# Point defects in crystals that contain indium: maximum shift of a host atom, outward shift of the neighbours and defect formation energy

Using PET-MAD-S 1.6 in UPET, we calculated the maximum shift of a host atom, outward shift of the neighbours and defect formation energy of 13 point defects in crystals that contain indium, and the results are listed below.

```
crystal     crystal structure                                                                       defect  max. shift of a host atom (Å)  mean outward shift of neighbours (Å)  defect formation energy (eV)
In2Au2BiSb              P-4m2                                   In vacancy (site 1 of 2), cell of 23 atoms                            0.2                                  0.06                         0.824
AlIn3SbAs3                R3m                                          As-on-In antisite, cell of 32 atoms                            0.1                                 −0.04                         1.750
GaIn2As2P                P3m1                                           As-on-P antisite, cell of 24 atoms                            0.1                                  0.05                        −0.125
YInN2                  P4/mmm                                                 In vacancy, cell of 31 atoms                            0.2                                  0.21                         4.233
GaInTe2                  R-3m                                          Te-on-In antisite, cell of 28 atoms                            0.1                                  0.09                         1.025
AlGa3In2N6                 Cm                            Al-on-Ga antisite (site 2 of 3), cell of 36 atoms                            0.1                                 −0.05                        −1.933
InAs                 wurtzite  As-on-In antisite, −3% biaxial strain in the (0001) plane, cell of 36 atoms                            0.1                                 −0.08                         2.491
Hf3InN4                 Pm-3m                                                 Hf vacancy, cell of 63 atoms                            0.1                                  0.08                         1.675
In2AsP                  I-42d                                           P-on-As antisite, cell of 32 atoms                            0.1                                 −0.06                         0.037
AlGaIn2Sb4                R3m                                          In-on-Ga antisite, cell of 32 atoms                            0.1                                  0.11                        −0.053
InSb              zinc blende                                                 Sb vacancy, cell of 31 atoms                            0.4                                 −0.44                         2.279
In4AsP3                  Amm2                                    P vacancy (site 1 of 2), cell of 31 atoms                            0.6                                 −0.17                         2.546
AlGaInAs3                P3m1                                          Ga-on-Al antisite, cell of 24 atoms                            0.0                                  0.01                         0.354
```

For these crystals, outward shift of the neighbours and maximum shift of a host atom do not follow each other in any clear way. At the top end of the outward shift of the neighbours range sits the In vacancy in YInN2 with 0.21 Å, and at the bottom end sits the Sb vacancy in InSb with −0.44 Å. These are neutral defects, and each energy assumes atoms are exchanged with the pure elements.